Results for point defects in crystals that contain silicon: density of states near the Fermi level and defect formation energy

The density of states near the Fermi level and defect formation energy of 11 point defects in crystals that contain silicon were computed with r2SCAN+D3(BJ). The unnamed code was used for all runs, and the table shows the results.

```
crystal       crystal structure                                                                      defect  DOS within 0.4 eV of the Fermi level (states/eV per atom)  defect formation energy (eV)
La2CuIr4Si3               P-4m2                                            O interstitial, cell of 31 atoms                                                      0.427                          −2.2
SrAuSi3                    I4mm  N interstitial, +0.75% biaxial strain in the (001) plane, cell of 26 atoms                                                      0.256                          −0.3
SiGe2SnSe4S4                 Pm                  Sn-on-S antisite (next to 2 Ge and 1 Si), cell of 24 atoms                                                      0.209                           0.8
ThCu2Si2                 I4/mmm                                         Cu-on-Si antisite, cell of 25 atoms                                                      0.267                           0.8
ZrPt3Si4                     Pm                                  Pt vacancy (site 1 of 3), cell of 31 atoms                                                      0.346                           1.4
SiGeSn                     P3m1                                 Ge vacancy (next to 4 Si), cell of 23 atoms                                                      0.178                           2.0
LaIrSi3                    I4mm                                  Si vacancy (5-fold site), cell of 44 atoms                                                      0.301                           2.1
Si3Ge7C4                    R3m                                           Ge interstitial, cell of 43 atoms                                                      0.152                           2.1
WSiC2                      P3m1                                   W vacancy (site 2 of 3), cell of 47 atoms                                                      0.327                           2.4
Si4Ge3Sn4C5                  Pm                                  Sn vacancy (site 1 of 4), cell of 31 atoms                                                      0.172                           2.8
Nb10Si6C                  P-31m                                  Nb vacancy (site 3 of 3), cell of 33 atoms                                                      0.435                           4.1
```

In this table, the defect formation energy and the density of states near the Fermi level show no clear relation.